Using VASP 6.6.1 and TPSS, we calculated the lattice parameter a and density for 8 crystals of space group P-4m2 that contain tin, and the table shows the results. The mean atomic mass is simply worked out from the formula, not calculated like the other properties.

```
crystal,a (Å),density (g/cm³),mean atomic mass (u)
HfSnN2F2,3.649,8.415,60.5
SnC3,2.983,6.143,38.7
SiSn2Pb,4.508,5.915,118.2
SiSn2C,3.931,5.297,69.4
Ge3Sn,4.219,5.242,84.1
SiGeSn2,4.330,4.896,84.5
ScInSnC2,4.128,4.885,60.5
Si3Sn,4.048,3.557,50.7
```

Of all the crystals here, SiSn2Pb has the largest lattice parameter a (4.508 Å) and SnC3 the smallest (2.983 Å). The lattice parameter a generally follows the mean atomic mass. Crystals with a higher mean atomic mass mostly show a larger lattice parameter a, even if not all of them do. Not every crystal fits. HfSnN2F2 has a mean atomic mass of 60.5 u and Si3Sn one of 50.7 u, so the mean atomic mass of HfSnN2F2 is higher. Yet the lattice parameter a of HfSnN2F2 is smaller: 3.649 Å against 4.048 Å. Among the 3 crystals that contain carbon, the mean lattice parameter a is 3.681 Å. The remaining crystals average 4.151 Å.